**Crystals that contain hafnium: density and volume per atom**

The 12 crystals that contain hafnium in the table come with their density and volume per atom. These are r2SCAN results from the unnamed code. Note on the mass column: these values come from the formulas, not from the calculations.

```
crystal            density (g/cm³)  volume per atom (Å³)  mean atomic mass (u)
Hf2AlCu (Heusler)           10.522                  17.7                 111.9
ZrHfTi2Si8 (Amm2)            5.326                  15.3                  49.2
HfC (P6_3mc)                10.115                  15.6                  95.3
Hf5TiTe6 (P-62m)            10.200                  23.1                 142.2
HfGeSe (P4/nmm)              9.707                  18.8                 110.0
ZrHf2SiO8 (R3m)              8.259                  10.1                  50.4
HfVF6 (Fm-3m)                4.255                  16.8                  42.9
Hf2CN4 (P-3m1)               8.205                  12.3                  60.7
ZrHfSiGeO8 (I-4)             6.828                  10.1                  41.5
HfCo2Ge2 (I4/mmm)           10.354                  14.2                  88.3
HfTaW2Si4 (Pm)              11.560                  15.1                 104.9
Hf2Ir (I4/mcm)              15.325                  19.8                 183.1
```

3 crystals in the table contain zirconium. Their mean volume per atom is 11.8 Å³, compared with 17.0 Å³ for the remaining ones. Crystals with a higher mean atomic mass mostly have a larger volume per atom as well. Compare HfCo2Ge2 (mean atomic mass 88.3 u, volume per atom 14.2 Å³) with HfVF6 (mean atomic mass 42.9 u, volume per atom 16.8 Å³). Here the crystal with the higher mean atomic mass has the smaller volume per atom.